**Crystals that contain cobalt, calculated volume per atom and elastic constant C12**

Listed: 11 crystals that contain cobalt, with their volume per atom and elastic constant C12 from EAM calculations in LAMMPS 22 Jul 2025.

```
crystal	structure	volume per atom (Å³)	C12 (GPa)
FeCoNi2	Heusler	11.29	140.2
CoNi2Pd2	I4mm	12.73	95.3
CoCu5	P4/mmm	11.71	61.4
FeCoNi2	P4/mmm	11.15	144.7
FeCo3Cu3W	P-4m2	12.00	188.2
CoCu2	CdI2 type	11.59	97.3
Zr4CoAg	I422	19.95	124.1
Co2NiPd2	R3m	12.82	132.5
TiCoPtMo	F-43m	15.01	156.9
Co5CuAg6	P3m1	14.37	118.6
Co9PdPt2	P4/mmm	12.00	169.4
```

In this table, volume per atom and elastic constant C12 show no clear relation. The 3 crystals that contain iron have a mean volume per atom of 11.48 Å³, the others one of 13.77 Å³.